### Calculated elastic constant C44, Young's modulus, elastic constant C33 and elastic constant C12 of crystals of space group P-6m2

Table 1 lists the elastic constant C44, Young's modulus, elastic constant C33 and elastic constant C12 of 16 crystals of space group P-6m2. I calculated all values with MACE-MPA-0 in MACE.

```
crystal     C44 (GPa)  Young's modulus (GPa)  C33 (GPa)  C12 (GPa)
Nb4CrN5         43.04                  282.7        696        206
HfTa8AlC6       62.75                  253.2        419        209
Ni2Ir2SiGe      68.36                  181.8        413        271
TaV2MoP4       166.74                  320.2        392        127
Ni6WMo          75.98                  232.7        375        146
Nb2SeS         120.13                  220.5        316        127
Cu6PtIr         39.99                  135.1        274        146
Y2CuAgO4        13.94                   89.3        251         57
SrCaO2          26.42                  118.3        246         76
TiMnFe4         73.48                  198.4        238         73
TaAlMoC        110.79                  250.8        233        137
Ni2SeS           3.25                   34.3        194        106
Fe2SnPb         43.95                  118.3        187         82
CuAuSn2         23.56                   52.1        118         67
GaInBi2S6       26.21                   24.3         77         62
K3ICl2           7.36                   20.3         37         14
```

In this set, the Young's modulus is highest for TaV2MoP4 and lowest for K3ICl2, at 320.2 GPa and 20.3 GPa respectively. On the whole, the Young's modulus rises with the elastic constant C44: where the elastic constant C44 is higher, the Young's modulus is mostly higher too. This does not hold for Nb2SeS and Nb4CrN5. Although Nb2SeS has the higher elastic constant C44 (120.13 GPa against 43.04 GPa), its Young's modulus (220.5 GPa) is lower than that of Nb4CrN5 (282.7 GPa). A further exception is found for Ni6WMo and HfTa8AlC6: Ni6WMo has the higher elastic constant C44 (75.98 GPa against 62.75 GPa), yet its Young's modulus of 232.7 GPa is lower than the 253.2 GPa of HfTa8AlC6. The 3 crystals that contain tantalum have a mean Young's modulus of 274.7 GPa, compared with 131.4 GPa for the remaining ones.